Effective electron mass and band gap for a set of crystals that contain chlorine

All the values in the table below come from calculations, not measurements: revTPSS in VASP was used to work out the effective electron mass and band gap of 7 crystals that contain chlorine. These calculations start from crystal structures that had been relaxed with another method, namely PBEsol.

```
crystal           electron mass (mₑ)  band gap (eV)
Mg2BrCl3 (P-6m2)                 0.4           3.32
CaSnPbCl6 (P312)                 0.6           3.06
In5Cl9 (R-3c)                    0.6           2.79
LiNbCl6 (R-3)                    1.6           2.21
CsCu2Cl3 (Cmcm)                  0.4           2.11
SrSnPCl (R3m)                    0.4           1.24
BaSnPCl (R3m)                    0.5           1.08
```

Knowing the band gap of a crystal in this table tells us little about its effective electron mass. The band gap ranges from 1.08 eV for BaSnPCl up to 3.32 eV for Mg2BrCl3. Averaged over the 3 crystals that contain tin, the band gap is 1.79 eV, compared with 2.61 eV for the remaining crystals.